The following table summarises the distance to the site's neighbours and maximum gap near the Fermi level of 11 point defects in crystals that contain germanium, each calculated with r2SCAN as implemented in VASP.

| crystal | crystal structure | defect | mean distance to neighbours (Å) | max. gap near the Fermi level (eV) |
|---|---|---|---|---|
| Hf2SiGeO8 | I-4 | La-doped, cell of 24 atoms | 2.422 | 4.672 |
| Sr2GeS4 | P2_1/m | Ca-doped, cell of 28 atoms | 2.993 | 2.779 |
| SiGe3C4 | Cm | 25% Sb | 2.107 | 2.311 |
| MgGeO3 | R-3 | Mn-doped, cell of 40 atoms | 2.161 | 2.281 |
| Ge2SiN4 | P2_1/m | 12.5% O | 1.907 | 1.810 |
| MgGeAs2 | I-42d | Be-doped, cell of 40 atoms | 2.344 | 1.188 |
| GeSn3O8 | Cmmm | V-doped, cell of 24 atoms | 1.957 | 1.026 |
| SiGe2 | I-4m2 | Sb-doped, cell of 30 atoms | 2.632 | 0.741 |
| Si7Ge | Cm | 3.57% Mg | 2.562 | 0.554 |
| SiGe | wurtzite | P-doped, cell of 48 atoms | 2.348 | 0.538 |
| Si5Ge7 | R3 | Al-doped, cell of 24 atoms | 2.448 | 0.293 |

We find no clear connection between the distance to the site's neighbours and the maximum gap near the Fermi level for these crystals. Of all entries, Ca-doped Sr2GeS4 shows the largest distance to the site's neighbours, at 2.993 Å, while Ge2SiN4 with 12.5% O shows the smallest distance to the site's neighbours, at 1.907 Å. Although the distance to the site's neighbours of La-doped Hf2SiGeO8 (2.422 Å) is close to that of Al-doped Si5Ge7 (2.448 Å), the two differ clearly in maximum gap near the Fermi level, with 4.672 eV and 0.293 eV.